Comparison of change in volume per atom and density of states near the Fermi level across platinum-doped crystals

For 12 platinum-doped crystals, the change in volume per atom and density of states near the Fermi level were calculated with r2SCAN, using the unnamed code, and the results are collected in the following table.

```json
[
  {"crystal": "Co2NiS4", "crystal structure": "spinel", "defect": "Pt-doped, cell of 28 atoms", "change in volume (%)": 2.3, "DOS within 0.4 eV of the Fermi level (states/eV per atom)": 0.5},
  {"crystal": "Nb3Ir", "crystal structure": "Pm-3n", "defect": "Pt-doped, cell of 32 atoms", "change in volume (%)": 0.2, "DOS within 0.4 eV of the Fermi level (states/eV per atom)": 0.7},
  {"crystal": "V3Ir", "crystal structure": "Pm-3n", "defect": "Pt-doped, cell of 32 atoms", "change in volume (%)": 0.2, "DOS within 0.4 eV of the Fermi level (states/eV per atom)": 0.8},
  {"crystal": "LaNi2", "crystal structure": "cubic Laves", "defect": "Pt-doped, cell of 24 atoms", "change in volume (%)": 1.6, "DOS within 0.4 eV of the Fermi level (states/eV per atom)": 0.6},
  {"crystal": "ZrNi3", "crystal structure": "P6_3/mmc", "defect": "Pt-doped, cell of 24 atoms", "change in volume (%)": 1.8, "DOS within 0.4 eV of the Fermi level (states/eV per atom)": 0.3},
  {"crystal": "FeCoNi", "crystal structure": "P3m1", "defect": "Pt-doped, cell of 27 atoms", "change in volume (%)": 1.5, "DOS within 0.4 eV of the Fermi level (states/eV per atom)": 0.9},
  {"crystal": "LaInCu2", "crystal structure": "Heusler", "defect": "Pt-doped, cell of 32 atoms", "change in volume (%)": 0.6, "DOS within 0.4 eV of the Fermi level (states/eV per atom)": 0.4},
  {"crystal": "Cr3Rh", "crystal structure": "Pm-3n", "defect": "Pt-doped, cell of 32 atoms", "change in volume (%)": 0.4, "DOS within 0.4 eV of the Fermi level (states/eV per atom)": 1.4},
  {"crystal": "NbNiSi", "crystal structure": "half-Heusler", "defect": "Pt-doped, cell of 24 atoms", "change in volume (%)": 2.3, "DOS within 0.4 eV of the Fermi level (states/eV per atom)": 0.6},
  {"crystal": "Ti", "crystal structure": "hcp", "defect": "Pt-doped, cell of 36 atoms", "change in volume (%)": -0.8, "DOS within 0.4 eV of the Fermi level (states/eV per atom)": 1.2},
  {"crystal": "FeCo3", "crystal structure": "P4/mmm", "defect": "Pt-doped, cell of 32 atoms", "change in volume (%)": 1.8, "DOS within 0.4 eV of the Fermi level (states/eV per atom)": 0.7},
  {"crystal": "Co2NiSi6", "crystal structure": "I4/mmm", "defect": "Pt-doped, cell of 36 atoms", "change in volume (%)": 1.9, "DOS within 0.4 eV of the Fermi level (states/eV per atom)": 0.2}
]
```

On the whole, a larger change in volume per atom is accompanied by a lower density of states near the Fermi level, though some exceptions occur. If Pt-doped FeCo3 is compared with Pt-doped LaInCu2, the tendency is seen to be reversed. The change in volume per atom of Pt-doped FeCo3 (1.8 %) is larger than that of Pt-doped LaInCu2 (0.6 %), whereas its density of states near the Fermi level (0.7 states/eV per atom) is higher than that of Pt-doped LaInCu2 (0.4 states/eV per atom). A mean change in volume per atom of 1.9 % is obtained for the 6 crystals that contain nickel, and one of 0.4 % for the rest.